# Maximum atomic spin moment and maximum gap near the Fermi level in a set of point defects in crystals that contain oxygen

This table collects calculated maximum atomic spin moment and maximum gap near the Fermi level for 11 point defects in crystals that contain oxygen, obtained with PBE in GPAW 26.7.0.

```
crystal    crystal structure                                                                defect  max. spin moment of an atom (μB)  max. gap near the Fermi level (eV)
Mg2NbAlO6                 R3                                            Na-doped, cell of 40 atoms                              0.08                                3.69
YTaO4                   P2/c                                    Ta-on-Y antisite, cell of 24 atoms                              0.90                                3.66
LaYAl2O6                 R32                                          La vacancy, cell of 39 atoms                              0.21                                4.59
MgZn3O4                Pm-3m                                          Zn vacancy, cell of 31 atoms                              0.09                                1.22
ZrHf3O8                 Pmm2                                            Nb-doped, cell of 24 atoms                              0.72                                3.32
Mg3ZnO4                 R-3m                            Mg vacancy (site 1 of 2), cell of 31 atoms                              0.18                                3.06
Zr2TiSiO8              I-4m2                                            Nb-doped, cell of 36 atoms                              0.59                                3.04
CO2                 P4_12_12                                           C vacancy, cell of 23 atoms                              0.48                                6.14
ZnGeO3                   R-3                                                                25% Cr                              1.96                                1.14
AlIn3O6                   R3                            In vacancy (site 2 of 3), cell of 39 atoms                              0.31                                1.27
La2O3                  P-3m1  La vacancy, +2% biaxial strain in the (0001) plane, cell of 29 atoms                              0.19                                3.90
```

The largest maximum gap near the Fermi level belongs to the C vacancy in CO2, at 6.14 eV, while ZnGeO3 with 25% Cr has the smallest, at 1.14 eV. No clear connection between the maximum atomic spin moment and the maximum gap near the Fermi level can be seen in this table. The 3 crystals that contain zinc have a mean maximum gap near the Fermi level of 1.81 eV, while the others have one of 3.70 eV.